Lead-doped crystals: maximum atomic spin moment and gap between filled and empty levels

Using VASP with HSE06, the maximum atomic spin moment and gap between filled and empty levels were calculated for 10 lead-doped crystals. The table shows the results. The crystal structures were relaxed beforehand with r2SCAN, a different method from the one used for these values.

```
crystal    crystal structure                      defect  max. spin moment of an atom (μB)  gap between filled and empty levels (eV)
In4Sb3As               P-43m  Pb-doped, cell of 32 atoms                             0.036                                      0.00
ScInN2                  P3m1  Pb-doped, cell of 36 atoms                             0.153                                      0.33
Sc4C3                  I-43d  Pb-doped, cell of 28 atoms                             0.122                                      0.46
AlAgS2                 I-42d  Pb-doped, cell of 32 atoms                             0.132                                      0.52
GaAlN2                  P3m1  Pb-doped, cell of 36 atoms                             0.203                                      0.66
AlGa2InO6                 R3  Pb-doped, cell of 40 atoms                             0.288                                      0.67
Al2O3                   Pbcn  Pb-doped, cell of 40 atoms                             0.349                                      1.06
ScBiO3                   R3c  Pb-doped, cell of 30 atoms                             0.259                                      1.09
Sc2Si2O7                C2/m  Pb-doped, cell of 33 atoms                             0.309                                      1.22
ZrP2S6                P4_2/m  Pb-doped, cell of 36 atoms                             0.295                                      1.36
```

On the whole, the maximum atomic spin moment is larger where the gap between filled and empty levels is larger. Against this tendency, Pb-doped ZrP2S6 has a larger gap between filled and empty levels than Pb-doped Al2O3 (1.36 eV against 1.06 eV) and still a smaller maximum atomic spin moment (0.295 μB against 0.349 μB). Averaged over the 3 crystals that contain indium, the gap between filled and empty levels is 0.33 eV, compared with 0.91 eV for the rest. Pb-doped ZrP2S6 has the largest gap between filled and empty levels in the table, 1.36 eV, and Pb-doped In4Sb3As the smallest, 0.00 eV.